# Overview of crystals of three elements with calculated net spin moment per atom, degree of spin polarisation near the Fermi level and density of states near the Fermi level

Below are 7 crystals of three elements, each with its net spin moment per atom, degree of spin polarisation near the Fermi level and density of states near the Fermi level as calculated with PBEsol in VASP.

```
crystal   structure  net moment per atom (μB)  degree of spin polarisation (%)  DOS within 0.2 eV of the Fermi level (states/eV per atom)
Sc2NiO4      I4/mmm                       0.1                             46.8                                                        0.2
CoRu3Mo3        R3m                       0.1                             11.7                                                        1.2
CoNi3Ag4        R3m                       0.4                             64.3                                                        1.1
FeRhGe        P-62m                       1.0                             61.3                                                        0.7
Fe2Ni3Ru     P4/mmm                       1.2                             17.4                                                        0.9
Fe2PdPt        P3m1                       1.6                             64.7                                                        1.0
MnFe2Co2       C2/m                       2.1                              8.2                                                        1.1
```

Among the 4 crystals that contain iron, the mean net spin moment per atom is 1.5 μB, against 0.2 μB for all other entries. Across these crystals, knowing the density of states near the Fermi level tells little about the net spin moment per atom.